Calculated band gaps of crystals of four elements

We calculated the band gaps of 6 crystals of four elements with PBE, using Quantum ESPRESSO, and collect the results here. We took the structures as relaxed with PBE+D3(BJ) and did not relax them again. Note that the mean atomic mass comes from the formula alone, not from the calculations.

```
crystal      band gap (eV)  mean atomic mass (u)
HfTiSe3S              0.00                 82.56
ZrPt3Te3Se5           0.00                121.18
Al8Te2Se3S3           0.42                 50.26
TaNb3Se4S4            0.00                 75.32
In8Te2Se3S3           0.18                 94.18
Ga8Te2Se3S3           0.25                 71.63
```

Along Al8Te2Se3S3 0.42 eV, Ga8Te2Se3S3 0.25 eV, In8Te2Se3S3 0.18 eV, where one element moves down its group and the rest stays the same, the band gap goes down at every step. On the whole, a higher mean atomic mass goes with a smaller band gap, but not in every case. Compare In8Te2Se3S3 and TaNb3Se4S4. The mean atomic mass is higher for In8Te2Se3S3 (94.18 u against 75.32 u), but the band gap of In8Te2Se3S3 is larger (0.18 eV against 0.00 eV), contrary to the trend.